## Minimum direct gaps of crystals of two elements

The table below holds 11 crystals of two elements. Its columns give the minimum direct gaps. The values come from calculations with revPBE in Elk. The crystal structures were relaxed beforehand with PBE. Unlike the other columns, the mean atomic mass is not computed. It is taken from the formula.

```
crystal,structure,mean atomic mass (u),minimum direct gap (eV)
SrF2,fluorite,41.87,7.16
SiC,zinc blende,20.05,4.54
SrH2,fluorite,29.88,3.12
CsH,CsCl type,66.96,2.90
GaN,rock salt,41.87,2.36
GaP,zinc blende,50.35,1.68
Bi2O3,P-3m1,93.19,1.63
GaN,zinc blende,41.87,1.58
RuAs2,Pnnm,83.64,0.79
ZrC,zinc blende,51.62,0.56
InP,zinc blende,72.90,0.55
```

Crystals with a higher mean atomic mass mostly have a smaller minimum direct gap. This is a tendency, not a strict rule. Compare CsH with GaN (zinc blende). The mean atomic mass of CsH is higher, 66.96 u against 41.87 u. But the minimum direct gap of CsH is larger, 2.90 eV against 1.58 eV.